**Calculated maximum gap near the Fermi level and maximum shift of a host atom of point defects in crystals that contain niobium**

This table contains 7 point defects in crystals that contain niobium together with their maximum gap near the Fermi level and maximum shift of a host atom, each calculated with PBEsol as implemented in Quantum ESPRESSO.

```
crystal    crystal structure                                              defect  max. gap near the Fermi level (eV)  max. shift of a host atom (Å)
Nb2SeCO2                P2_1  Nb vacancy (next to 1 C and 3 O), cell of 23 atoms                                 0.3                            0.8
NbPO5                 P4/nmm                    O interstitial, cell of 29 atoms                                 2.0                            0.5
La2TaNbO8                 P2                   Ta interstitial, cell of 25 atoms                                 2.3                            0.3
Li7NbO6                   R3                   Nb interstitial, cell of 29 atoms                                 2.4                            0.6
LaNbO4                  C2/c                   Nb interstitial, cell of 25 atoms                                 2.4                            0.3
LiNbO3                   R3c                   Li interstitial, cell of 41 atoms                                 2.9                            0.4
Li2TaNbO6                 R3                 Ta-on-Nb antisite, cell of 40 atoms                                 3.5                            0.0
```

The largest maximum gap near the Fermi level in the table is found for the Ta-on-Nb antisite in Li2TaNbO6, with 3.5 eV. The smallest maximum gap near the Fermi level is that of the Nb vacancy in Nb2SeCO2, with 0.3 eV. Crystals with a larger maximum shift of a host atom tend to have a smaller maximum gap near the Fermi level, although not without exception. An exception is the Nb interstitial in Li7NbO6: its maximum shift of a host atom is larger than that of the Ta interstitial in La2TaNbO8 (0.6 Å against 0.3 Å), yet its maximum gap near the Fermi level is larger (2.4 eV against 2.3 eV).